# Exercise: bulk modulus and elastic constant C44 for a set of crystals that contain silicon

Here 8 crystals that contain silicon are set out with their bulk modulus and elastic constant C44. None of these figures is measured: each was computed with GFN1-xTB in tblite.

| crystal | structure | bulk modulus (GPa) | C44 (GPa) |
|---|---|---|---|
| ZrSi5N8 | R-3m | 227.1 | 139.10 |
| CoSi | P2_13 | 194.9 | 64.88 |
| Si3Ge5 | P-43m | 74.1 | 45.97 |
| Si4Ge5Sn | I-4 | 76.4 | 44.77 |
| Si7Ge5 | P3m1 | 77.6 | 30.23 |
| Si3Ge3PbC | P3m1 | 82.4 | 27.39 |
| Si5Ge2Pb | R3m | 62.5 | 22.76 |
| SiGe3C2 | P3m1 | 52.8 | 1.22 |

No crystal in the table exceeds the bulk modulus of ZrSi5N8, which is 227.1 GPa, and none falls below that of SiGe3C2, which is 52.8 GPa. As a general tendency, where the elastic constant C44 is higher, the bulk modulus is higher too. Compare Si3Ge5 with Si3Ge3PbC: Si3Ge5 has the higher elastic constant C44, 45.97 GPa as against 27.39 GPa, and yet its bulk modulus (74.1 GPa) is lower than that of Si3Ge3PbC (82.4 GPa).